For 9 point defects in crystals that contain platinum, the table gives density of states near the Fermi level, change in volume per atom and distance to the site's neighbours. Everything in it was computed with PBEsol in VASP.

```
crystal     crystal structure                      defect  DOS within 0.4 eV of the Fermi level (states/eV per atom)  change in volume (%)  mean distance to neighbours (Å)
VPt3               Cu3Au type                    12.5% Ti                                                        1.0                 0.365                             2.74
FeNiPt                   P3m1                      25% Cu                                                        1.0                -3.143                             2.61
CoCuPt                   P3m1                      25% Ag                                                        1.0                 3.020                             2.67
Cu2AgPt                  Pmm2                    6.25% Mn                                                        0.4                 0.464                             2.68
Cu4Ag3Pt                 Pmm2                      25% Pd                                                        0.4                 2.980                             2.71
Pt2Si                  I4/mmm  Ni-doped, cell of 24 atoms                                                        0.3                -1.162                             2.65
NbPt4MoSi6                 Pm  Co-doped, cell of 24 atoms                                                        0.3                -1.428                             2.35
PtSb2                    Pa-3  Co-doped, cell of 24 atoms                                                        0.3                -1.661                             2.55
PtSi                     Pnma                      25% Pd                                                        0.3                -0.588                             2.66
```

The change in volume per atom ranges from -3.143 % for FeNiPt with 25% Cu up to 3.020 % for CoCuPt with 25% Ag. Broadly, the crystals with a larger change in volume per atom are the ones with a larger distance to the site's neighbours, though there are exceptions. One exception is CoCuPt with 25% Ag compared with VPt3 with 12.5% Ti: the change in volume per atom of CoCuPt with 25% Ag is larger (3.020 % against 0.365 %), but its distance to the site's neighbours is smaller, at 2.67 Å against 2.74 Å. Co-doped NbPt4MoSi6 and FeNiPt with 25% Cu are another exception: Co-doped NbPt4MoSi6 has the larger change in volume per atom (-1.428 % against -3.143 %), but its distance to the site's neighbours is smaller (2.35 Å against 2.61 Å). For the 3 crystals that contain copper, the mean change in volume per atom is 2.155 %. For all the others it is -1.269 %.